Computed band gaps for a set of crystals of space group P4/mmm

The following table lists 14 crystals of space group P4/mmm together with their band gaps, values that were obtained from LDA+U calculations carried out in SIESTA 5.4.2. The geometries were not relaxed anew here, but taken from an earlier relaxation with r2SCAN. The column of mean atomic masses stands apart from the rest, as these values follow from the formula rather than from the calculations.

```
crystal     mean atomic mass (u)  band gap (eV)
CsLiZnF4                   40.17            4.1
Ba2SrHf3O9                 69.45            3.5
Ba2SrZr3O9                 52.00            3.0
CsLiCdF4                   46.89            2.9
Ba2HfTiO6                  59.70            2.6
Ba2ZrTiO6                  50.97            2.4
Ba2TiSnO6                  53.72            2.2
Ba2SrTi3O9                 43.32            2.1
BaCaTi2O6                  36.91            2.0
ZrAl2PbO6                  44.84            1.8
TiAl2PbO6                  40.50            0.7
Ba2SrSn3O9                 57.49            0.6
Ba2TiPbO6                  62.57            0.5
CsLiCoF4                   39.25            0.0
```

In this table, the band gap and the mean atomic mass do not appear to be related in any clear way. The series Ba2SrTi3O9 2.1 eV, Ba2SrZr3O9 3.0 eV, Ba2SrHf3O9 3.5 eV replaces one element by its heavier counterparts in the same group, and with each replacement the band gap increases.